How crystals that contain phosphorus compare in minimum direct gaps

None of the numbers below were measured. The minimum direct gaps of these 18 crystals that contain phosphorus were calculated with PBE in GPAW with local orbitals. The atomic positions and cell shapes come from an earlier relaxation with PBEsol. The mean atomic mass is not a calculated result. It follows directly from each crystal's formula.

```
crystal        structure  mean atomic mass (u)  minimum direct gap (eV)
In4AsP3            P-4m2                  78.4                    0.419
Ga2In2AsP3            Pm                  67.1                    0.322
Al4Sb3P               Cm                  63.0                    0.460
Ga2AsP            Pmn2_1                  61.3                    1.162
Ga2AsP              P3m1                  61.3                    0.875
AlGa3SbP3            R3m                  56.4                    0.543
Al3In2P5            Imm2                  46.5                    1.303
Al3Ga2As2P3           Cm                  46.3                    1.804
Al2Ga2AsP3            Pm                  45.2                    1.468
AlGa2P3             Imm2                  43.2                    2.052
Al2AsP              P3m1                  40.0                    1.961
GaAlP2             P-4m2                  39.7                    1.706
GaAlP2              P2/m                  39.7                    0.776
AgPF4               Cmmm                  35.8                    1.913
Al2Ga2PN3             Pm                  33.3                    0.341
Al4GaP5              I-4                  33.3                    2.101
AlP          zinc blende                  29.0                    3.278
ScPO4           I4_1/amd                  23.3                    4.723
```

There is a clear tendency here for a higher mean atomic mass to come with a smaller minimum direct gap. The trend does not hold for Al3Ga2As2P3 and Al2Ga2PN3. With 46.3 u against 33.3 u, Al3Ga2As2P3 is the one whose mean atomic mass is higher, but its minimum direct gap is larger (1.804 eV against 0.341 eV). Among the 3 crystals that contain indium, the mean minimum direct gap is 0.681 eV. The remaining crystals average 1.678 eV. No crystal in the table exceeds the minimum direct gap of ScPO4, at 4.723 eV, and none falls below that of Ga2In2AsP3, at 0.322 eV.